All entries in the table below, the maximum shift of a host atom and defect formation energy of 11 point defects in crystals that contain hafnium, are results of calculations with PBEsol performed in VASP.

| crystal | crystal structure | defect | max. shift of a host atom (Å) | defect formation energy (eV) |
|---|---|---|---|---|
| HfTiN2 | P-6m2 | B interstitial, cell of 37 atoms | 0.58 | 4.4 |
| Ba2ZrHfO6 | P4/mmm | Zr-on-Ba antisite, cell of 30 atoms | 0.44 | 3.9 |
| HfV2 | cubic Laves | Hf vacancy, cell of 23 atoms | 0.19 | 3.6 |
| Hf6Ga2Fe | P-62m | Ga vacancy, cell of 26 atoms | 0.20 | 3.2 |
| HfN | NiAs type | N interstitial, cell of 37 atoms | 0.66 | 3.0 |
| Rb2Hf2O5 | P4/mmm | Rb vacancy (20-fold site), cell of 35 atoms | 0.09 | 2.8 |
| ZrHf5N6 | P2/m | Hf vacancy (site 3 of 3), cell of 23 atoms | 0.10 | 2.8 |
| ZrHfCN | R-3m | C-on-N antisite (next to 6 Hf), cell of 32 atoms | 0.02 | 1.9 |
| HfTaNbC3 | Imm2 | C vacancy (site 3 of 3), cell of 29 atoms | 0.13 | 0.7 |
| Zr3Hf3CN5 | P2/m | Hf-on-Zr antisite (next to 6 N), cell of 24 atoms | 0.04 | 0.0 |
| Hf2CN | R-3m | N-on-C antisite, cell of 28 atoms | 0.01 | -1.9 |

The defect formation energy and the maximum shift of a host atom broadly go together: where the defect formation energy is higher, the maximum shift of a host atom is usually larger as well. The tendency breaks down for the Zr-on-Ba antisite in Ba2ZrHfO6 and the N interstitial in HfN: the Zr-on-Ba antisite in Ba2ZrHfO6 has the higher defect formation energy of the two (3.9 eV against 3.0 eV), yet its maximum shift of a host atom (0.44 Å) is smaller than that of the N interstitial in HfN (0.66 Å). The maximum shift of a host atom is largest for the N interstitial in HfN (0.66 Å) and smallest for the N-on-C antisite in Hf2CN (0.01 Å).

The energies listed are for neutral defects, where atoms are exchanged with the pure elements.